Crystals that contain platinum, calculated maximum zone-centre phonon frequency without LO shift, longitudinal speed of sound and Debye temperature

The table lists maximum zone-centre phonon frequency without LO shift, longitudinal speed of sound and Debye temperature for 8 crystals that contain platinum, calculated with MACE-MPA-0 in MACE.

| crystal | max. phonon at Γ, no LO shift (cm⁻¹) | longitudinal speed of sound (km/s) | elastic Debye temperature (K) |
|---|---|---|---|
| Sr3Pt2O7 (C2/m) | 598 | 5.0 | 353 |
| Co2NiPtSi8 (C2/m) | 358 | 6.2 | 394 |
| MnFeNiPt (P4/mmm) | 259 | 5.2 | 394 |
| Fe5Ni4Pt (Pmmm) | 245 | 5.5 | 423 |
| Fe3Co3Pt2 (Pmmm) | 214 | 5.1 | 375 |
| NiPtIr6 (P-6m2) | 186 | 4.9 | 332 |
| PtSb2 (Pa-3) | 177 | 3.9 | 247 |
| Ga2Pt (antifluorite) | 155 | 3.3 | 164 |

Crystals with a higher Debye temperature mostly have a higher longitudinal speed of sound. An exception: the Debye temperature of Fe5Ni4Pt is higher than that of Co2NiPtSi8 (423 K against 394 K), whereas its longitudinal speed of sound is lower (5.5 km/s against 6.2 km/s).